Listed below are 10 films with (10-10) faces that contain tellurium together with their mean nearest-neighbour distance, work function and surface energy. The values come from PBEsol calculations performed in GPAW 26.7.0.

\begin{tabular}{lrrrrr}
\hline
crystal & crystal structure & film & mean nearest-neighbour distance (Å) & work function (eV) & surface energy (J/m²) \\
\hline
PtTe2(10-10) & CdI2 type & 10.5 Å & 2.64 & 4.88 & 0.67 \\
PdTe(10-10) & NiAs type & 10.8 Å & 2.73 & 4.77 & 0.57 \\
RhTe2(10-10) & CdI2 type & 13.5 Å & 2.58 & 4.72 & 0.83 \\
NiTe(10-10) & NiAs type & 10.3 Å & 2.56 & 4.67 & 0.61 \\
CrFeTe2(10-10) & P-3m1 & 6.9 Å & 2.58 & 4.58 & 0.79 \\
MnNiTe2(10-10) & P-3m1 & 3.5 Å & 2.62 & 4.58 & 0.58 \\
CrTe(10-10) & NiAs type & 7.0 Å & 2.74 & 4.53 & 0.58 \\
In2BiTe3(10-10) & P-3m1 & 3.8 Å & 2.84 & 4.51 & 0.43 \\
GeTe(10-10) & NiAs type & 18.4 Å & 2.88 & 4.44 & 0.35 \\
CsTaTe3(10-10) & P6\_3/mmc & 6.9 Å & 2.98 & 3.79 & 0.11 \\
\hline
\end{tabular}

Taken as a whole, the entries with a larger mean nearest-neighbour distance show a lower surface energy in most cases. The trend does not hold for RhTe2(10-10) and NiTe(10-10). Although the mean nearest-neighbour distance of RhTe2(10-10) is larger (2.58 Å compared with 2.56 Å), its surface energy of 0.83 J/m² is higher than the 0.61 J/m² of NiTe(10-10).